## Calculated volume per atom, transverse speed of sound, longitudinal speed of sound and Poisson's ratio for crystals of space group Cm that contain carbon

For 17 crystals of space group Cm that contain carbon, the table gives the volume per atom, transverse speed of sound, longitudinal speed of sound and Poisson's ratio. These values come from calculations with PET-OMat-S, carried out in UPET.

```
crystal	volume per atom (Å³)	transverse speed of sound (km/s)	longitudinal speed of sound (km/s)	Poisson's ratio
Si2GeC2	12.501	5.4	8.811	0.194
Si9C	17.995	5.2	8.705	0.226
TiCrCN	9.412	4.3	7.981	0.299
Zr7HfC5N3	12.645	4.6	7.664	0.211
SiGe5C4	13.527	4.5	7.255	0.190
Si6SnC	18.766	4.0	6.971	0.256
Si7GeSnC3	15.514	3.9	6.970	0.271
Hf2TaNbWC5	11.555	3.7	6.395	0.241
Ta2W4CN5	10.612	3.5	6.271	0.278
Nb3WC2	13.846	3.2	6.121	0.308
Si7Ge8C	20.381	3.6	6.044	0.224
Si3GeSnC	19.204	3.0	5.673	0.300
Hf2Ta3CN4	11.305	2.9	5.525	0.308
SiGe8SnC2	20.144	3.0	5.086	0.229
Si4Ge3SnPbC3	17.766	2.5	4.952	0.329
Si7Sn3C2	18.697	2.4	4.903	0.344
Si2Ge2PbC	20.599	2.4	4.439	0.298
```

As a rule, though not a strict one, the crystals with a higher Poisson's ratio are those with a lower transverse speed of sound. One exception is TiCrCN compared with SiGe8SnC2. Although the Poisson's ratio of TiCrCN is higher, at 0.299 against 0.229, its transverse speed of sound of 4.3 km/s is higher than the 3.0 km/s of SiGe8SnC2. We see the same kind of departure with Nb3WC2 and Si2Ge2PbC. Here the Poisson's ratio is higher for Nb3WC2 (0.308) than for Si2Ge2PbC (0.298), and still the transverse speed of sound of Nb3WC2 is higher, at 3.2 km/s as opposed to 2.4 km/s for Si2Ge2PbC.